### Computed lattice parameter b, formation energy, density and volume per atom of crystals of space group Imma that contain platinum

We calculated lattice parameter b, formation energy, density and volume per atom for 6 crystals of space group Imma that contain platinum with PET-MAD-S 1.6 in UPET 0.3.1, and the results are collected in the table below.

| crystal | b (Å) | formation energy (eV/atom) | density (g/cm³) | volume per atom (Å³) |
|---|---|---|---|---|
| PtMoS4 | 7.23 | −0.508 | 5.9 | 19.5 |
| PtSnS4 | 7.34 | −0.509 | 5.5 | 22.4 |
| ZrPtS4 | 7.39 | −1.050 | 5.3 | 21.8 |
| PtSnSe4 | 7.68 | −0.435 | 6.8 | 25.8 |
| PdPt | 7.87 | −0.058 | 16.5 | 15.1 |
| PtSnTe4 | 8.22 | −0.278 | 7.2 | 31.6 |

Sorting by formation energy mostly sorts by lattice parameter b as well: crystals with a higher formation energy generally show a larger lattice parameter b. Compare PtMoS4 with ZrPtS4: PtMoS4 has the higher formation energy, −0.508 eV/atom against −1.050 eV/atom, and still its lattice parameter b is smaller, 7.23 Å against 7.39 Å. For PtSnS4 7.34 Å, PtSnSe4 7.68 Å, PtSnTe4 8.22 Å, with one element stepping down the periodic table, the lattice parameter b goes up at every step.